Computed change in volume per atom and distance to the site's neighbours of point defects in crystals that contain zinc

For 9 point defects in crystals that contain zinc, change in volume per atom and distance to the site's neighbours were computed with TPSS, using VASP, and are collected below.

| crystal | crystal structure | defect | change in volume (%) | mean distance to neighbours (Å) |
|---|---|---|---|---|
| ZnSe | I-4m2 | 25% In, −1% biaxial strain in the (001) plane | 8.591 | 2.751 |
| K6ZnS4 | P6_3mc | 12.5% As | 2.303 | 2.501 |
| HgZnTe2 | R3m | 12.5% In | 0.805 | 2.851 |
| MgZnO2 | C2/m | In-doped, cell of 36 atoms | 3.337 | 2.209 |
| Mg2Zn3O5 | R3m | F-doped, cell of 30 atoms | 1.994 | 2.197 |
| MgZn7O8 | P3m1 | In-doped, cell of 48 atoms | 1.692 | 2.117 |
| ZnSnAs2 | I-42d | 25% S | -2.337 | 2.534 |
| ZnHg4Se5 | R3m | 25% Au | -3.661 | 2.595 |
| ZnTe | wurtzite | 25% Ga, +1% biaxial strain in the (0001) plane | 2.438 | 2.757 |

- Looking down the change in volume per atom column, the values run from -3.661 % for ZnHg4Se5 with 25% Au to 8.591 % for ZnSe with 25% In.
- Across these crystals, distance to the site's neighbours and change in volume per atom do not follow each other in any evident way.
- Similar distance to the site's neighbours does not mean similar change in volume per atom here. ZnSe with 25% In (2.751 Å) and ZnTe with 25% Ga (2.757 Å) reach 8.591 % and 2.438 % respectively.